Listed below are the Fermi velocity and formation energy of 12 crystals of space group R3m that contain carbon, as calculated in Quantum ESPRESSO with PBE.

```
crystal  mean Fermi velocity (×10⁵ m/s)  formation energy (eV/atom)
ZrTiCS                             2.99                       -1.25
WSiC2                              3.35                        0.28
NbVSiC                             3.44                       -0.43
SiSn2C                             3.89                        0.56
NbWSiC                             3.93                       -0.17
CrWCN                              4.00                       -0.09
VWCN                               4.46                       -0.34
NbSiGeC                            4.49                        0.30
BaHfCCl                            4.82                       -0.83
ZrSiGeC                            4.87                       -0.02
TaSiGeC                            5.54                        0.30
ZrHfCN                             8.38                       -1.41
```

The highest formation energy in the table belongs to SiSn2C, at 0.56 eV/atom, while the lowest is that of ZrHfCN, at -1.41 eV/atom. For the crystals considered here, the Fermi velocity and the formation energy vary largely independently of each other. With values of 4.82 ×10⁵ m/s and 4.87 ×10⁵ m/s, BaHfCCl and ZrSiGeC are nearly alike in Fermi velocity, whereas their formation energy of -0.83 eV/atom and -0.02 eV/atom sets them clearly apart.